Effective electron mass and electronic permittivity for a set of crystals of space group R3m

In this exercise we examine 8 crystals of space group R3m. The table reports their effective electron mass and electronic permittivity, each calculated with PBE as implemented in VASP 6.6.1.

```json
[
  {"crystal": "YSc2GaN4", "electron mass (mₑ)": 0.335, "electronic relative permittivity": 10.3},
  {"crystal": "ScAlGa2N4", "electron mass (mₑ)": 0.369, "electronic relative permittivity": 8.3},
  {"crystal": "Al2CS", "electron mass (mₑ)": 0.333, "electronic relative permittivity": 7.0},
  {"crystal": "ZnS", "electron mass (mₑ)": 0.170, "electronic relative permittivity": 5.9},
  {"crystal": "KTaO3", "electron mass (mₑ)": 0.466, "electronic relative permittivity": 5.4},
  {"crystal": "K2TaNbO6", "electron mass (mₑ)": 0.635, "electronic relative permittivity": 5.3},
  {"crystal": "KBrO3", "electron mass (mₑ)": 0.863, "electronic relative permittivity": 2.7},
  {"crystal": "LiCNO", "electron mass (mₑ)": 0.697, "electronic relative permittivity": 2.5}
]
```

- The highest electronic permittivity in the table belongs to YSc2GaN4 (10.3), the lowest to LiCNO (2.5).
- The effective electron mass and the electronic permittivity tend to move in opposite directions: where the effective electron mass is larger, the electronic permittivity is mostly lower.
- Consider, as a counterexample, YSc2GaN4 and ZnS. The effective electron mass is 0.335 mₑ for YSc2GaN4 and 0.170 mₑ for ZnS, whereas the electronic permittivity is 10.3 and 5.9, so the electronic permittivity of YSc2GaN4 is higher despite its larger effective electron mass.
- For YSc2GaN4 and Al2CS, the effective electron masses are nearly equal (0.335 mₑ, 0.333 mₑ), whereas the electronic permittivities, 10.3 and 7.0, differ markedly.

It should be borne in mind that calculations of this kind do not show whether all of these crystals can be made. Some of them exist only on paper.